## Distance to the site's neighbours and change in volume per atom of aluminium-doped crystals

Let us work through a set of 8 aluminium-doped crystals. Their distance to the site's neighbours and change in volume per atom were calculated with VASP 6.6.1 at the PBEsol level and are listed below.

| crystal | crystal structure | defect | mean distance to neighbours (Å) | change in volume (%) |
|---|---|---|---|---|
| SiSn | R3m | Al-doped, cell of 30 atoms | 2.53 | -1.1 |
| NiO | R-3m | Al-doped, cell of 28 atoms | 1.93 | 0.3 |
| Zn3Ga2Ag3 | Amm2 | Al-doped, cell of 32 atoms | 2.82 | 0.8 |
| Zn3SO6 | R3 | Al-doped, cell of 40 atoms | 1.95 | -1.6 |
| ZnIr2B2 | I4/mmm | Al-doped, cell of 25 atoms | 2.74 | 0.3 |
| TiN | rock salt | Al-doped, cell of 32 atoms | 2.04 | -0.6 |
| Ni3TeO6 | R3 | Al-doped, cell of 40 atoms | 1.95 | 0.1 |
| Si3N4 | P6_3/m | Al-doped, cell of 28 atoms | 1.83 | 1.6 |

Reading down the distance to the site's neighbours column, Al-doped Zn3Ga2Ag3 has the largest value at 2.82 Å, and Al-doped Si3N4 has the smallest at 1.83 Å. If we sort the crystals by distance to the site's neighbours, the change in volume per atom values come out in no recognisable order. The mean distance to the site's neighbours is 1.94 Å for the 3 crystals that contain oxygen and 2.39 Å for those that do not. Al-doped NiO and Al-doped Zn3SO6 have almost equal distance to the site's neighbours, 1.93 Å and 1.95 Å. Their change in volume per atom, however, is quite different, 0.3 % for Al-doped NiO and -1.6 % for Al-doped Zn3SO6.